# Crystals that contain zinc: elastic constant C44, transverse speed of sound and density

This section reports the elastic constant C44, transverse speed of sound and density of 11 crystals that contain zinc. The values were computed at the PET-MAD-S 1.6+D3(BJ) level using UPET. The mean atomic mass is not a calculated result. It follows directly from the chemical formula.

<table>
<tr><th>crystal</th><th>C44 (GPa)</th><th>transverse speed of sound (km/s)</th><th>density (g/cm³)</th><th>mean atomic mass (u)</th></tr>
<tr><td>Zn3Be2SeS4 (R3m)</td><td>36</td><td>3.2</td><td>3.93</td><td>42.14</td></tr>
<tr><td>Mg2Zn3SeS4 (R3m)</td><td>22</td><td>2.7</td><td>3.56</td><td>45.20</td></tr>
<tr><td>MgZnSe2 (P3m1)</td><td>17</td><td>2.2</td><td>4.26</td><td>61.91</td></tr>
<tr><td>BaZnPF (P4/nmm)</td><td>41</td><td>2.6</td><td>5.26</td><td>63.17</td></tr>
<tr><td>Zn2Cd2SeS3 (R3m)</td><td>17</td><td>2.1</td><td>4.82</td><td>66.34</td></tr>
<tr><td>Zn2CdHgS4 (R3m)</td><td>16</td><td>1.9</td><td>5.36</td><td>71.50</td></tr>
<tr><td>BaZnAsF (P4/nmm)</td><td>37</td><td>2.3</td><td>5.84</td><td>74.16</td></tr>
<tr><td>ZnInAsSe (R3m)</td><td>23</td><td>2.1</td><td>5.46</td><td>83.52</td></tr>
<tr><td>BaZnSbF (P4/nmm)</td><td>30</td><td>2.1</td><td>6.04</td><td>85.87</td></tr>
<tr><td>Zn2Cd3HgSe6 (P3m1)</td><td>15</td><td>1.7</td><td>5.98</td><td>95.20</td></tr>
<tr><td>ZnTe (R3m)</td><td>20</td><td>2.1</td><td>5.73</td><td>96.49</td></tr>
</table>

A higher transverse speed of sound usually goes together with a higher elastic constant C44 in this table. MgZnSe2 and ZnInAsSe run against this tendency. MgZnSe2 has the higher transverse speed of sound (2.2 km/s against 2.1 km/s), yet its elastic constant C44 is lower (17 GPa against 23 GPa). The elastic constant C44 ranges from 15 GPa for Zn2Cd3HgSe6 to 41 GPa for BaZnPF.